**Computed Poisson's ratio, Young's modulus and bulk modulus for crystals that contain zinc**

Table 1 lists the Poisson's ratio, Young's modulus and bulk modulus of 10 crystals that contain zinc, calculated at the Stillinger-Weber level with LAMMPS 22 Jul 2025. The mean atomic mass is not a calculated quantity but follows directly from the chemical formula.

| crystal | mean atomic mass (u) | Poisson's ratio | Young's modulus (GPa) | bulk modulus (GPa) |
|---|---|---|---|---|
| ZnCd4Se3S2 (Cm) | 81.6 | 0.26 | 88 | 61 |
| Zn6Te5S (P-4m2) | 88.5 | 0.33 | 63 | 62 |
| ZnCd5Se4S2 (R3) | 84.0 | 0.26 | 85 | 58 |
| Zn2CdTe2S (Cm) | 88.4 | 0.32 | 74 | 68 |
| ZnCd2S3 (I-4m2) | 64.4 | 0.28 | 90 | 69 |
| ZnHg3Se2S2 (Pm) | 111.2 | 0.34 | 63 | 64 |
| Zn2Cd2Te2SeS (Pmm2) | 90.2 | 0.30 | 72 | 61 |
| ZnCd3TeSe2S (Amm2) | 90.0 | 0.28 | 75 | 58 |
| Zn4TeS3 (Cm) | 60.7 | 0.33 | 89 | 86 |
| ZnHgS2 (P-4m2) | 82.5 | 0.37 | 60 | 77 |

ZnCd4Se3S2 and Zn4TeS3 have nearly the same Young's modulus (88 GPa and 89 GPa) but clearly different Poisson's ratios (0.26 and 0.33). A higher Young's modulus mostly goes together with a lower Poisson's ratio. For Zn4TeS3 and ZnCd3TeSe2S, the trend does not hold: the Young's modulus is 89 GPa for Zn4TeS3 and 75 GPa for ZnCd3TeSe2S, whereas the Poisson's ratio is 0.33 and 0.28, respectively, so the Poisson's ratio of Zn4TeS3 is higher. A mean Poisson's ratio of 0.28 is found for the 6 crystals that contain cadmium, and one of 0.34 for all others.